Mean nearest-neighbour distance, surface energy, work function and density of states near the Fermi level of films with (100) faces that contain silicon

Calculations with LDA in CP2K 2026.2 give the mean nearest-neighbour distance, surface energy, work function and density of states near the Fermi level of 9 films with (100) faces that contain silicon, collected in the table below.

```
crystal,crystal structure,film,mean nearest-neighbour distance (Å),surface energy (J/m²),work function (eV),DOS within 0.2 eV of the Fermi level (states/eV per atom)
Co3Ni2Si10(100),C2/m,10.8 Å,2.253,2.25,5.06,0.4
MoSiGe(100),I4mm,11.4 Å,2.570,2.72,5.00,0.6
Si2Ge2SnC(100),Imm2,5.6 Å,2.068,1.36,4.92,0.3
CoNiSi4(100),Pmmn,3.8 Å,2.264,1.88,4.84,0.4
TiNiSi2(100),Pmn2_1,5.7 Å,2.369,1.84,4.61,0.7
TiSi2(100),Cmcm,3.5 Å,2.402,2.48,4.58,1.1
Ti2SiGe3(100),C2,4.3 Å,2.522,1.55,4.58,0.7
Zr3Si2(100),P4/mbm,7.1 Å,2.588,2.59,3.88,1.1
TiSi(100),Pnma,9.6 Å,2.422,2.77,3.14,0.5
```

Where the mean nearest-neighbour distance is larger, the density of states near the Fermi level is mostly higher too. Not every pair fits. With a mean nearest-neighbour distance of 2.570 Å, MoSiGe(100) is ahead of TiSi2(100) at 2.402 Å, but its density of states near the Fermi level of 0.6 states/eV per atom is lower than the 1.1 states/eV per atom of TiSi2(100). Although MoSiGe(100) and Zr3Si2(100) share nearly the same mean nearest-neighbour distance (2.570 Å and 2.588 Å), they differ clearly in density of states near the Fermi level, with 0.6 states/eV per atom and 1.1 states/eV per atom.